## Elastic constant C33 and elastic constant C11 of crystals that contain carbon from calculation

For 16 crystals that contain carbon, the following table gives the elastic constant C33 and elastic constant C11. These values come from calculations with PET-OMAD-S, carried out in UPET. The mean atomic mass requires no calculation of the crystal at all, since it follows from the formula.

| crystal | structure | mean atomic mass (u) | C33 (GPa) | C11 (GPa) |
|---|---|---|---|---|
| HfNbCN | P4/mmm | 74.35 | 628 | 445.78 |
| KC | I4_1/acd | 25.55 | 36 | 30.84 |
| Si2Ge3Sn2C | R3m | 65.44 | 153 | 126.24 |
| HfTa4C5 | R-3m | 96.23 | 451 | 502.80 |
| SrHfB4C4 | P4/m | 35.74 | 219 | 514.81 |
| Si4SnC5 | P3m1 | 29.11 | 470 | 399.07 |
| GePbC2 | P-4m2 | 75.96 | 217 | 268.64 |
| HfTa5C6 | P-3m1 | 96.28 | 448 | 502.99 |
| HfTa2Si3C6 | P3m1 | 58.06 | 344 | 332.87 |
| GeSn2C2 | R3m | 66.81 | 141 | 206.77 |
| Zr2VCN2 | I4mm | 45.57 | 514 | 426.79 |
| Sc2Cd2P2C | P-6m2 | 55.53 | 217 | 138.23 |
| Zr2Hf5C7 | I4/mmm | 82.78 | 505 | 420.46 |
| ZrSi4C5 | R3m | 26.36 | 426 | 376.75 |
| NbVCO | R3m | 42.96 | 320 | 353.25 |
| HfAlC2 | P4/mmm | 57.37 | 385 | 402.12 |

The elastic constant C11 ranges from 30.84 GPa for KC up to 514.81 GPa for SrHfB4C4, so these two crystals mark the lowest and the highest elastic constant C11 in the table. The table suggests that the elastic constant C33 follows the elastic constant C11 in the same direction, so that a higher elastic constant C11 generally goes along with a higher elastic constant C33. Compare SrHfB4C4 with Si4SnC5: SrHfB4C4 has the higher elastic constant C11, 514.81 GPa against 399.07 GPa, while its elastic constant C33 of 219 GPa is lower than the 470 GPa of Si4SnC5. The 7 crystals that contain hafnium have a mean elastic constant C11 of 445.98 GPa, compared with 258.51 GPa for the remaining ones.